### Table of calculated maximum atomic spin moment and maximum gap near the Fermi level: point defects in crystals that contain bromine

Below are 8 point defects in crystals that contain bromine, each with its maximum atomic spin moment and maximum gap near the Fermi level as calculated with HSE06@PBE in GPAW 26.7.0. A relaxation with PBE+D3(BJ) precedes these calculations and supplies the crystal structures.

| crystal | crystal structure | defect | max. spin moment of an atom (μB) | max. gap near the Fermi level (eV) |
|---|---|---|---|---|
| SbSBr | Pnma | Sb vacancy, cell of 23 atoms | 0.135 | 1.109 |
| SiPBr | Ima2 | Te-doped, cell of 30 atoms | 0.176 | 0.868 |
| GaSBr | Pmmn | Ga vacancy, cell of 23 atoms | 0.178 | 1.050 |
| BiSBr | Pnma | Sn-doped, cell of 24 atoms | 0.187 | 1.295 |
| SnPb2I4Br2 | P3m1 | Te-doped, cell of 36 atoms | 0.202 | 1.962 |
| PdBr2 | C2/c | 4.17% Te | 0.224 | 1.059 |
| ZrHfBr8 | P2 | Br vacancy (site 4 of 4), cell of 29 atoms | 0.305 | 2.806 |
| MgBr2 | CdI2 type | Se-doped, −0.5% biaxial strain in the (0001) plane, cell of 27 atoms | 0.323 | 3.487 |

Ranking the crystals by maximum atomic spin moment and by maximum gap near the Fermi level gives broadly similar orders, with a larger maximum atomic spin moment usually meaning a larger maximum gap near the Fermi level. The Ga vacancy in GaSBr departs from this tendency: its maximum atomic spin moment is larger than that of the Sb vacancy in SbSBr (0.178 μB against 0.135 μB), yet its maximum gap near the Fermi level is smaller (1.050 eV against 1.109 eV). Another exception involves PdBr2 with 4.17% Te and Sn-doped BiSBr. The maximum atomic spin moment of PdBr2 with 4.17% Te is larger than that of Sn-doped BiSBr, at 0.224 μB versus 0.187 μB, but its maximum gap near the Fermi level of 1.059 eV is smaller than the 1.295 eV of Sn-doped BiSBr. The maximum gap near the Fermi level ranges from 0.868 eV for Te-doped SiPBr to 3.487 eV for Se-doped MgBr2. The 3 crystals that contain sulfur have a mean maximum gap near the Fermi level of 1.151 eV, the others a mean of 2.036 eV.